# Computed density of states near the Fermi level, change in volume per atom and distance to the site's neighbours, point defects in crystals that contain titanium

For 13 point defects in crystals that contain titanium, the table gives the density of states near the Fermi level, change in volume per atom and distance to the site's neighbours as calculated with r2SCAN+D3(BJ) in VASP 6.6.1.

```
crystal     crystal structure                      defect  DOS within 0.4 eV of the Fermi level (states/eV per atom)  change in volume (%)  mean distance to neighbours (Å)
TiTe2               CdI2 type  Cl-doped, cell of 27 atoms                                                      0.495                -0.260                           2.5679
TiSnSe3S                   Pm                    16.7% As                                                      0.269                 6.475                           2.6374
TiCl3                     R-3                    12.5% Sn                                                      0.323                 6.583                           2.7190
TiWMoS6                  P3m1                    4.17% As                                                      0.274                -0.352                           2.5313
ZrTiTeSe3                  Pm  Al-doped, cell of 24 atoms                                                      0.215                 0.419                           2.6161
ZrTiPt2Te8               P2/m                    6.25% Bi                                                      0.414                 0.482                           2.7732
ZrTiSe4                  P2/m                      25% Bi                                                      0.493                 5.272                           3.0035
HfTiTe2Se2               P3m1  Sn-doped, cell of 24 atoms                                                      0.236                 3.496                           2.8119
ZrHfTi2Se8               P3m1                     12.5% P                                                      0.242                -2.307                           2.4732
TiMo3Te8                   Pm                    12.5% Bi                                                      0.511                 0.789                           2.9135
TiMoS4                    R3m  As-doped, cell of 24 atoms                                                      0.252                -0.567                           2.5571
HfTiSe2S2                P2/m  Sb-doped, cell of 24 atoms                                                      0.203                 2.485                           2.6387
TiMoSe4                 P-6m2                    11.1% Nb                                                      0.283                 0.023                           2.5638
```

The table places TiCl3 with 12.5% Sn at one end of the change in volume per atom range, with 6.583 %, and ZrHfTi2Se8 with 12.5% P at the other, with -2.307 %. In most cases, a larger change in volume per atom goes together with a larger distance to the site's neighbours. The tendency does not hold for TiSnSe3S with 16.7% As and TiMo3Te8 with 12.5% Bi. With 6.475 % against 0.789 %, TiSnSe3S with 16.7% As has the larger change in volume per atom, yet its distance to the site's neighbours (2.6374 Å) is smaller than that of TiMo3Te8 with 12.5% Bi (2.9135 Å). TiCl3 with 12.5% Sn and ZrTiSe4 with 25% Bi likewise go against it. With 6.583 %, TiCl3 with 12.5% Sn has a larger change in volume per atom than ZrTiSe4 with 25% Bi with 5.272 %, yet the distance to the site's neighbours of TiCl3 with 12.5% Sn (2.7190 Å) is smaller than that of ZrTiSe4 with 25% Bi (3.0035 Å). On average, the change in volume per atom comes to -0.027 % for the 4 crystals that contain molybdenum and to 2.516 % for the rest.